Ionisation energy and mean nearest-neighbour distance of films with (11-20) faces that contain nitrogen

For 13 films with (11-20) faces that contain nitrogen I have computed the ionisation energy and mean nearest-neighbour distance with PBEsol, using Quantum ESPRESSO. The results are collected in the table below.

| crystal | crystal structure | film | ionisation energy (eV) | mean nearest-neighbour distance (Å) |
|---|---|---|---|---|
| B2PN(11-20) | R3m | 8.7 Å | 4.8 | 1.6312 |
| AlBPN(11-20) | P3m1 | 4.7 Å | 5.4 | 1.6823 |
| Al5Ga3B2N10(11-20) | – | 8 Å, B at the surface | 5.3 | 1.7264 |
| NbVN2(11-20) | P3m1 | 6.1 Å | 4.2 | 1.8836 |
| Al5Ga3In2N10(11-20) | – | 8 Å, In at the surface | 5.3 | 1.8843 |
| ScAlN2(11-20) | P3m1 | 6.7 Å | 4.4 | 1.8877 |
| InAlN2(11-20) | R3m | 5.0 Å | 5.0 | 1.8940 |
| Al2Ga5In3N10(11-20) | – | 8 Å, Al at the surface | 5.6 | 1.9148 |
| ScGaN2(11-20) | P3m1 | 6.7 Å | 4.5 | 1.9270 |
| MgTiIn2N4(11-20) | P-6m2 | 5.3 Å | 4.5 | 2.0067 |
| Ga2AsN(11-20) | R3m | 7.1 Å | 4.9 | 2.0438 |
| InN(11-20) | wurtzite | 3.5 Å | 5.5 | 2.0475 |
| In2SbN(11-20) | R3m | 3.9 Å | 5.0 | 2.2541 |

For these crystals, ionisation energy and mean nearest-neighbour distance seem to vary independently of one another.